### A worked example: net spin moment per atom and degree of spin polarisation near the Fermi level in crystals of four elements

Each row of the table is one of 14 crystals of four elements, and the columns give the net spin moment per atom and degree of spin polarisation near the Fermi level. These values were obtained by calculation with PBE+U in GPAW. The structures used here were relaxed beforehand with PBE, another method.

| crystal | structure | net moment per atom (μB) | degree of spin polarisation (%) |
|---|---|---|---|
| LaFeBiO | P4/nmm | 0.856 | 32.78 |
| La2MnFeO6 | Fm-3m | 0.838 | 16.29 |
| Y2MnFeO6 | Fm-3m | 0.808 | 13.12 |
| LuFeBiO | P4/nmm | 0.753 | 29.10 |
| Sc2MnFeO6 | Fm-3m | 0.742 | 39.96 |
| La2TiMnO6 | P4/mmm | 0.417 | 18.60 |
| LaCoSO2 | Pmm2 | 0.417 | 58.66 |
| TiMnPb2O6 | P4/mmm | 0.315 | 55.14 |
| Ca2TiCrO6 | P4/mmm | 0.216 | 9.80 |
| TiCrPb2O6 | P4/mmm | 0.214 | 77.74 |
| ScRu2BiO6 | R3 | 0.179 | 46.14 |
| ZnCuSn2O6 | R3 | 0.100 | 99.69 |
| Ba2HfVO6 | P4/mmm | 0.100 | 100.00 |
| Ba2TiVO6 | P4/mmm | 0.100 | 100.00 |

As a rough rule, crystals with a larger net spin moment per atom tend to have a lower degree of spin polarisation near the Fermi level. Not every pair follows this rule. LaFeBiO has a larger net spin moment per atom than Ca2TiCrO6 (0.856 μB against 0.216 μB), yet its degree of spin polarisation near the Fermi level is higher: 32.78 % against 9.80 %. In Sc2MnFeO6 39.96 %, Y2MnFeO6 13.12 %, La2MnFeO6 16.29 %, a single element moves down its group at each step, yet the degree of spin polarisation near the Fermi level goes up at some steps and down at others.